Computed density and elastic constant C11 of crystals of four elements

The table below lists density and elastic constant C11 for 7 crystals of four elements, all calculated with PET-MAD-S 1.6 in UPET.

```
crystal	structure	density (g/cm³)	C11 (GPa)
Al3In2As2P3	R3m	3.9	123.6
MgPb2SeS2	P3m1	6.6	88.6
TaMoSiC	R3m	9.9	292.8
AlGa7Sb4As4	P3m1	5.2	102.8
K6NbVSe8	R3	3.3	22.5
K6TaNbSe8	R3	3.6	24.6
Si4Ge2SnC3	P3m1	4.5	196.2
```

If you compare crystals two at a time, the one with the higher elastic constant C11 mostly also has the higher density. The tendency does not hold for Al3In2As2P3 and MgPb2SeS2. The elastic constant C11 is 123.6 GPa for Al3In2As2P3 and 88.6 GPa for MgPb2SeS2, while the density is 3.9 g/cm³ and 6.6 g/cm³ respectively, so the density of Al3In2As2P3 is lower.